**Crystals with the cubic perovskite structure that contain oxygen: minimum direct gaps**

For this table we took 7 crystals with the cubic perovskite structure that contain oxygen and ran PBE calculations in SIESTA 5.4.2 to get their minimum direct gaps. Before any of this, the crystal structures had been relaxed with PBEsol. The mean atomic mass in the table was not a calculated result. It followed directly from the formula.

<table>
<tr><th>crystal</th><th>minimum direct gap (eV)</th><th>mean atomic mass (u)</th></tr>
<tr><td>SrTiO3</td><td>2.2</td><td>36.7</td></tr>
<tr><td>LaAlO3</td><td>3.6</td><td>42.8</td></tr>
<tr><td>SrZrO3</td><td>3.6</td><td>45.4</td></tr>
<tr><td>BaTiO3</td><td>1.9</td><td>46.6</td></tr>
<tr><td>SrSnO3</td><td>2.0</td><td>50.9</td></tr>
<tr><td>AlBiO3</td><td>2.0</td><td>56.8</td></tr>
<tr><td>SrHfO3</td><td>4.0</td><td>62.8</td></tr>
</table>

The minimum direct gaps and mean atomic masses in the table did not line up in any clear way. Looking down the minimum direct gap column, SrHfO3 came out on top with 4.0 eV, while BaTiO3 was at the other end with 1.9 eV. Down the group, SrTiO3 2.2 eV, SrZrO3 3.6 eV, SrHfO3 4.0 eV, each step gave a greater value of minimum direct gap than the one before.